Calculated with HSE06 in VASP, the band gaps of 11 crystals of three elements are collected in the table below. Structures used here come from an earlier relaxation with PBEsol. No calculation is involved in the mean atomic mass, which is taken from the formula.

| crystal | band gap (eV) | mean atomic mass (u) |
|---|---|---|
| ZrTiO4 (Pmn2_1) | 4.94 | 33.85 |
| ZrTiO4 (P-4m2) | 3.89 | 33.85 |
| TaVO5 (Pmc2_1) | 3.00 | 44.56 |
| Cd4GeS6 (Cc) | 2.51 | 64.97 |
| MgHgSe2 (P6_3mc) | 1.15 | 95.71 |
| GaIn3As4 (P3m1) | 0.39 | 89.23 |
| WMoSe6 (P4mm) | 0.00 | 94.20 |
| MoPbO3 (cubic perovskite) | 0.00 | 70.23 |
| LiSbTe2 (P-42_1m) | 0.00 | 95.97 |
| Sn2SbCl (P-6m2) | 0.00 | 98.66 |
| Cu2SeS (P-6m2) | 0.00 | 59.53 |

- The 4 crystals that contain oxygen have a mean band gap of 2.96 eV, the others one of 0.58 eV.
- As a rule, a higher mean atomic mass goes with a smaller band gap in this table, though not in every case.
- MgHgSe2 and Cu2SeS go against this tendency. The mean atomic mass of MgHgSe2 is higher (95.71 u against 59.53 u), but its band gap is larger (1.15 eV against 0.00 eV).